Below are 7 crystals of space group P3m1 that contain carbon. For each, the longitudinal speed of sound and Poisson's ratio are given. The values come from PET-OMat-S calculations in UPET 0.3.1.

| crystal | longitudinal speed of sound (km/s) | Poisson's ratio |
|---|---|---|
| VInSnC | 3.61 | 0.392 |
| GeSn2C | 4.12 | 0.304 |
| TaSi2C3 | 7.29 | 0.269 |
| TaCr2CN2 | 7.76 | 0.236 |
| MoSi2C3 | 8.45 | 0.301 |
| VMoC2 | 8.90 | 0.262 |
| Si4SnC5 | 9.54 | 0.172 |

There is a negative tendency. Where the Poisson's ratio is higher, the longitudinal speed of sound is mostly lower. An exception: MoSi2C3 has a higher Poisson's ratio than TaSi2C3 (0.301 against 0.269). Its longitudinal speed of sound is higher all the same (8.45 km/s against 7.29 km/s). The highest Poisson's ratio belongs to VInSnC, at 0.392. The lowest Poisson's ratio belongs to Si4SnC5, at 0.172. Same Poisson's ratio, nearly: 0.304 for GeSn2C, 0.301 for MoSi2C3. The longitudinal speed of sound, however, is 4.12 km/s and 8.45 km/s.